# Results for crystals of space group Cm: bulk modulus and minimum optical phonon frequency

Below are 12 crystals of space group Cm. Their bulk modulus and minimum optical phonon frequency come from PET-MAD-S 1.6+D3(BJ) calculations run in UPET.

```
crystal      bulk modulus (GPa)  min. optical phonon at Γ (cm⁻¹)
Al3SbAsP                     66                               80
BiSbTe2Se                    30                               34
BiSb3Te2Se4                  35                               37
Mo5Te2Se8                    39                               46
CaCu2SiSeS3                  65                               57
BiSb3Te5Se                   28                               38
YGaIn2N4                    137                               88
Ga6TeSe3S2                   31                               57
Zn6Te5S                      53                               46
Bi4Sb2Te9                    28                               34
Zn4TeSeS2                    66                               56
SbAsTe2Se                    32                               32
```

No crystal here has a minimum optical phonon frequency above that of YGaIn2N4, which is 88 cm⁻¹, and none has one below that of SbAsTe2Se, which is 32 cm⁻¹. Crystals with a higher minimum optical phonon frequency mostly have a higher bulk modulus as well, though not in every case. One case against the tendency: BiSb3Te5Se has a minimum optical phonon frequency of 38 cm⁻¹ and SbAsTe2Se one of 32 cm⁻¹, but the bulk modulus of BiSb3Te5Se (28 GPa) is lower than that of SbAsTe2Se (32 GPa). Ga6TeSe3S2 and Mo5Te2Se8 also go against the trend. Ga6TeSe3S2 has the higher minimum optical phonon frequency (57 cm⁻¹ against 46 cm⁻¹), yet its bulk modulus is lower (31 GPa against 39 GPa).